**Formation energy, volume per atom and maximum atomic spin moment computed for crystals of three elements**

Calculations with PBEsol in the unnamed code yielded the formation energy, volume per atom and maximum atomic spin moment of 9 crystals of three elements, which are listed below. Only the mean atomic mass is taken directly from the formula rather than from the calculations.

```
crystal   structure  formation energy (eV/atom)  mean atomic mass (u)  volume per atom (Å³)  max. spin moment of an atom (μB)
LaTbCo4       F-43m                       −0.14                 88.93                 14.60                             5.842
MnZn2S3       I-4m2                       −0.73                 46.98                 19.32                             3.748
TiFe2O4      spinel                       −1.86                 31.94                 10.56                             3.348
Fe2NiPt5     I4/mmm                       −0.17                143.22                 13.83                             3.196
Fe2NiRu      P4/mmm                        0.16                 67.86                 11.55                             2.243
NbMnB4         Pmmm                       −0.50                 31.85                  8.37                             1.901
AlFe2Sn       P-3m1                       −0.06                 64.35                 13.06                             0.751
Ti3VO8         C2/m                       −2.92                 26.88                 10.16                             0.658
TaAl2Co3         Cm                       −0.24                 68.62                 12.48                             0.359
```

- For most of the crystals, a larger volume per atom goes together with a higher mean atomic mass.
- Not all crystals follow this pattern. The volume per atom is larger for MnZn2S3 (19.32 Å³) than for TaAl2Co3 (12.48 Å³), whereas the mean atomic mass of MnZn2S3 (46.98 u) is lower than that of TaAl2Co3 (68.62 u).
- Of all entries, MnZn2S3 shows the largest volume per atom, 19.32 Å³, and NbMnB4 the smallest, 8.37 Å³.